## Calculated effective hole mass and electronic permittivity of crystals that contain phosphorus

Below you will find 7 crystals that contain phosphorus, together with their effective hole mass and electronic permittivity. These numbers were calculated using Quantum ESPRESSO and LDA. The crystal structures used here had already been relaxed with PBEsol, which is a different method. Only the mean atomic mass column was not calculated in this way: it is taken from the formula.

| crystal | structure | mean atomic mass (u) | hole mass (mₑ) | electronic relative permittivity |
|---|---|---|---|---|
| BP | zinc blende | 20.89 | 0.3 | 9.2 |
| Al4AsP3 | I-42m | 34.47 | 0.3 | 8.7 |
| Al2AsP | R3m | 39.96 | 0.3 | 9.0 |
| Al4AsP3 | P-4m2 | 34.47 | 0.3 | 8.7 |
| Li9PN2 | R-3m | 10.12 | 1.1 | 5.8 |
| GaP | zinc blende | 50.35 | 0.2 | 10.9 |
| Li9P2N | R-3m | 11.53 | 0.9 | 5.6 |

There is a tendency here: the higher the electronic permittivity, the smaller the effective hole mass. It does not hold for every pair. Not every pair follows this. The effective hole mass of Li9PN2 (1.1 mₑ) is larger than that of Li9P2N (0.9 mₑ), even though Li9PN2 has a higher electronic permittivity, 5.8 against 5.6. The highest electronic permittivity in this table is that of GaP, 10.9, while the lowest is that of Li9P2N, 5.6.